Point defects in crystals that contain oxygen: maximum shift of a host atom and gap between filled and empty levels

We look at the maximum shift of a host atom and gap between filled and empty levels of 17 point defects in crystals that contain oxygen. The numbers are calculated, not measured. The method is r2SCAN, and the program is the unnamed code.

| crystal | crystal structure | defect | max. shift of a host atom (Å) | gap between filled and empty levels (eV) |
|---|---|---|---|---|
| ZrO2 | P2_1/c | Li interstitial, cell of 25 atoms | 0.2 | 0.0 |
| K2TaNbO6 | P4/mmm | O vacancy (next to 2 Nb), cell of 39 atoms | 0.2 | 0.0 |
| ThSeO | P4/nmm | H interstitial, cell of 25 atoms | 0.0 | 0.0 |
| Si2GeSnO8 | Imm2 | H interstitial, cell of 37 atoms | 0.3 | 0.0 |
| TaInO4 | P2/c | Cu interstitial, cell of 25 atoms | 0.2 | 0.0 |
| Na2O | antifluorite | Cu interstitial, cell of 49 atoms | 1.2 | 0.0 |
| Li4Nb3Mn3Te2O16 | Cm | Mn-on-Li antisite (site 4 of 4), cell of 28 atoms | 0.2 | 0.3 |
| Mg6NiO8 | Fm-3m | Ni-on-Mg antisite, cell of 30 atoms | 0.0 | 0.9 |
| PbTiO3 | P2_1/m | Pb vacancy, cell of 29 atoms | 0.7 | 1.3 |
| LuScTa2O8 | C2 | O vacancy (site 2 of 4), cell of 23 atoms | 0.1 | 1.4 |
| Ba2LaTaO6 | Pmm2 | O vacancy (site 1 of 5), cell of 29 atoms | 0.3 | 1.6 |
| Sr2GaSbO6 | I4/m | O vacancy (4-fold site), cell of 39 atoms | 0.2 | 1.9 |
| GeSn3O8 | P2/m | Sn-on-Ge antisite, cell of 48 atoms | 0.1 | 1.9 |
| Ba2AlSbO6 | P4/mmm | O vacancy (next to 1 Al and 1 Sb), cell of 29 atoms | 0.3 | 2.0 |
| InGaZnO4 | Imma | In-on-Ga antisite, cell of 28 atoms | 0.2 | 2.3 |
| Al2GaInO6 | R3 | O vacancy (3-fold site), cell of 39 atoms | 0.4 | 2.7 |
| Ga2O3 | C2/m | O interstitial, cell of 31 atoms | 1.0 | 2.8 |

Among the crystals that contain gallium, 4 in all, the mean gap between filled and empty levels is 2.4 eV. Among the remaining ones it is 0.7 eV. In this table, knowing the maximum shift of a host atom of a crystal tells us little about its gap between filled and empty levels.